**Crystals of space group P4/m that contain oxygen: computed volume per atom and density**

This table holds 10 crystals of space group P4/m that contain oxygen. Its columns give the volume per atom and density. All values came from SevenNet-l3i5 calculations in SevenNet 0.13.0.

| crystal | volume per atom (Å³) | density (g/cm³) |
|---|---|---|
| Li2TaSbO6 | 11.543 | 5.9 |
| Li2TaPO6 | 9.709 | 5.5 |
| Sr2HfSnO6 | 13.874 | 6.8 |
| Na2TaNbO6 | 12.379 | 5.6 |
| Sr2HfPbO6 | 14.621 | 7.5 |
| Li2TaVO6 | 10.797 | 5.3 |
| Li2NbVO6 | 10.894 | 3.9 |
| Sr4Ta2AlGaO12 | 12.510 | 6.6 |
| Li2TaNbO6 | 11.750 | 5.4 |
| Li2NbSbO6 | 11.646 | 4.6 |

The volume per atom ranged from 9.709 Å³ for Li2TaPO6 to 14.621 Å³ for Sr2HfPbO6. We saw a tendency in the table. Where the volume per atom was larger, the density was mostly higher too. Compare Li2NbSbO6 with Li2TaPO6. The volume per atom of Li2NbSbO6 was 11.646 Å³, that of Li2TaPO6 was 9.709 Å³. The density came to 4.6 g/cm³ and 5.5 g/cm³. So the density of Li2NbSbO6 was lower, against the tendency. Density is the mean atomic mass divided by the volume per atom. With mass in u and volume in Å³, the quotient times 1.6605 gives g/cm³.